Calculated elastic constant C33, Young's modulus and formation energy of crystals of four elements

The table below lists the elastic constant C33, Young's modulus and formation energy of 7 crystals of four elements, calculated with PBEsol in VASP 6.6.1.

| crystal | C33 (GPa) | Young's modulus (GPa) | formation energy (eV/atom) |
|---|---|---|---|
| Hg4TeSe2S (P-42m) | 59.96 | 36 | −0.16 |
| K2ZnCdP2 (P-6m2) | 40.70 | 60 | −0.36 |
| Ga3CuP2Se2 (P-4m2) | 113.24 | 101 | −0.42 |
| LiAg2PS4 (I-42m) | 70.80 | 39 | −0.44 |
| HfCu2HgS4 (I-42m) | 99.98 | 44 | −0.64 |
| BaSbPO2 (P4/mmm) | 185.68 | 135 | −1.15 |
| AlGa3Ag4O8 (R-3m) | 452.17 | 142 | −1.51 |

The Young's modulus and the elastic constant C33 tend to rise together: where the Young's modulus is higher, the elastic constant C33 is mostly higher too. One counterexample is K2ZnCdP2, whose Young's modulus of 60 GPa is higher than that of LiAg2PS4 (39 GPa). Its elastic constant C33 of 40.70 GPa is nevertheless lower than the 70.80 GPa found for LiAg2PS4.